Calculated values of Fermi velocity and density of states near the Fermi level for 6 crystals of space group Pmm2 follow. Method: PBE+SOC. Program: VASP. All structures had been relaxed with PBEsol prior to the calculations. The mean atomic mass is not a calculated result. It follows from the formula.

| crystal | mean atomic mass (u) | mean Fermi velocity (×10⁵ m/s) | DOS within 0.2 eV of the Fermi level (states/eV per atom) |
|---|---|---|---|
| Ti2AuPd | 100 | 2.579 | 1.14 |
| ZrHf3 | 157 | 3.208 | 0.82 |
| ZrSiSnC | 63 | 3.483 | 0.65 |
| NbSiSnC | 63 | 3.435 | 0.61 |
| GeSn2C | 81 | 7.354 | 0.30 |
| SnGeSiC | 58 | 8.329 | 0.26 |

A higher Fermi velocity mostly goes with a lower density of states near the Fermi level in this table. ZrSiSnC runs against this: its Fermi velocity is higher than that of NbSiSnC (3.483 ×10⁵ m/s against 3.435 ×10⁵ m/s), yet its density of states near the Fermi level is higher (0.65 states/eV per atom against 0.61 states/eV per atom).